Calculated volume per atom and density of crystals of space group Pm-3m that contain silicon

Take 8 crystals of space group Pm-3m that contain silicon. Their volume per atom and density, as listed below, were obtained from PET-MAD-S 1.6 calculations in UPET 0.3.1. Keep in mind that the mean atomic mass is not computed. It is fixed by the formula.

| crystal | volume per atom (Å³) | density (g/cm³) | mean atomic mass (u) |
|---|---|---|---|
| Y3TlSi | 30.90 | 5.37 | 99.8 |
| Mg8SiGe3 | 21.40 | 2.85 | 36.7 |
| Mg8Si3Ge | 21.21 | 2.29 | 29.3 |
| Ca3SiO | 20.66 | 2.64 | 32.9 |
| Ti3AlSi | 19.32 | 3.41 | 39.7 |
| Si | 15.72 | 2.97 | 28.1 |
| Co3NiSi8 | 12.54 | 5.08 | 38.3 |
| SiB6 | 9.91 | 2.23 | 13.3 |

The mean atomic mass and the density tend to move together. A higher mean atomic mass usually comes with a higher density. There can be exceptions. Compare Ca3SiO with Si. The mean atomic mass is 32.9 u for Ca3SiO and 28.1 u for Si. The density is 2.64 g/cm³ for Ca3SiO and 2.97 g/cm³ for Si. So here the trend breaks, since the density of Ca3SiO is lower. Ca3SiO is the less dense of the two. This is despite its heavier atoms. The whole reason is volume: 20.66 Å³ per atom for Ca3SiO, 15.72 Å³ for Si. Density is mean atomic mass over volume per atom. In the table, Y3TlSi has the highest density. That value is 5.37 g/cm³. At the other end sits SiB6, with 2.23 g/cm³.